**Computed volume per atom and density across crystals that contain vanadium**

Below are 15 crystals that contain vanadium with their volume per atom and density. Each value was computed in VASP at the AM05 level.

\begin{tabular}{lrrr}
\hline
crystal & structure & volume per atom (Å³) & density (g/cm³) \\
\hline
TaVCN & R3m & 9.800 & 10.925 \\
TaVC2 & P4/mmm & 9.971 & 10.655 \\
TaVSiC & R3m & 12.556 & 8.993 \\
VCr3 & Fm-3m & 11.396 & 7.538 \\
Ti3VWC5 & R3m & 9.681 & 7.520 \\
Nb2VCN2 & Amm2 & 10.191 & 7.517 \\
NbVCO & P3m1 & 9.836 & 7.253 \\
Ti2VGe6 & C222 & 15.046 & 7.143 \\
V3Cr & Fm-3m & 12.376 & 6.871 \\
ZrVC2 & R-3m & 10.616 & 6.498 \\
VCoSe4 & Cmmm & 18.568 & 6.346 \\
V2Si3Ge & Amm2 & 12.896 & 5.553 \\
ZrVSi4 & F222 & 14.281 & 4.932 \\
V2NiS4 & C2/m & 14.020 & 4.887 \\
TiVSi4 & F222 & 13.006 & 4.493 \\
\hline
\end{tabular}

A larger volume per atom usually goes with a lower density in this table. Compare TaVSiC and NbVCO. TaVSiC has the larger volume per atom, 12.556 Å³ against 9.836 Å³. Its density, 8.993 g/cm³, is still higher than the 7.253 g/cm³ of NbVCO. Why TaVSiC is denser than NbVCO: its atoms are heavier on average. The masses are 68 u and 43 u. This is enough to offset the larger volume per atom of TaVSiC. Ti2VGe6 and V2Si3Ge are another exception. Ti2VGe6 has the larger volume per atom, 15.046 Å³ against 12.896 Å³. Yet its density is higher, 7.143 g/cm³ against 5.553 g/cm³. Ti2VGe6 takes more room per atom than V2Si3Ge. Its mean atomic mass is higher, 65 u against 43 u. Since density is mass over volume per atom, Ti2VGe6 ends up denser. Among the 3 crystals that contain tantalum, the mean density is 10.191 g/cm³. Among the others it is 6.379 g/cm³.